Computed formation energy, mean nearest-neighbour distance and minimum direct gap across a set of crystals that contain oxygen

Listed here are 9 crystals that contain oxygen together with their formation energy, mean nearest-neighbour distance and minimum direct gap, which were obtained from PBEsol calculations in SIESTA.

| crystal | structure | formation energy (eV/atom) | mean nearest-neighbour distance (Å) | minimum direct gap (eV) |
|---|---|---|---|---|
| ZrO2 | I4_1/amd | −3.5557 | 2.07 | 4.04 |
| YScO3 | P2/m | −3.7574 | 2.13 | 3.99 |
| MgO | R3m | −2.7713 | 1.99 | 3.28 |
| LaScO3 | P2/m | −3.6108 | 2.18 | 3.06 |
| BaO2 | I4/mmm | −2.1372 | 1.88 | 2.13 |
| Na2TaNbO6 | Pmm2 | −2.7168 | 2.08 | 1.95 |
| MgZn2O3 | P6_3mc | −1.9149 | 1.98 | 1.47 |
| W2MoO9 | Cmmm | −2.1991 | 1.90 | 0.93 |
| ZrMoO5 | I4mm | −2.4648 | 1.87 | 0.71 |

Moving to entries with a higher formation energy, one usually finds that the mean nearest-neighbour distance is smaller. One deviation concerns MgZn2O3 and ZrMoO5, where the formation energy is higher for MgZn2O3 (−1.9149 eV/atom, compared with −2.4648 eV/atom for ZrMoO5) but the mean nearest-neighbour distance of MgZn2O3 (1.98 Å) is larger than that of ZrMoO5 (1.87 Å). With 2.18 Å, LaScO3 shows the largest mean nearest-neighbour distance in the table, while the smallest mean nearest-neighbour distance, 1.87 Å, belongs to ZrMoO5.